This table holds calculated band gaps for 9 crystals that contain oxygen, obtained with PBEsol in SIESTA. The mean atomic mass followed directly from the chemical formula.

\begin{tabular}{lrr}
\hline
crystal & band gap (eV) & mean atomic mass (u) \\
\hline
HfGe3O8 (Cm) & 1.72 & 44 \\
HfSiGe2O8 (Pm) & 1.61 & 40 \\
Ba2FeWO6 (Fm-3m) & 0.00 & 61 \\
VMn3Ag2O8 (R-3m) & 0.00 & 40 \\
MgSc2GeO6 (P4/mmm) & 0.92 & 28 \\
MgCO3 (R-3c) & 4.89 & 17 \\
Mn3O4 (Fd-3m) & 0.00 & 33 \\
HfW2GeO10 (Pmm2) & 0.00 & 56 \\
BaSrO2 (R-3m) & 2.49 & 64 \\
\hline
\end{tabular}

The values showed no evident connection between band gap and mean atomic mass. Whether all of these crystals can be made was not settled by the calculations, and some are known only on paper.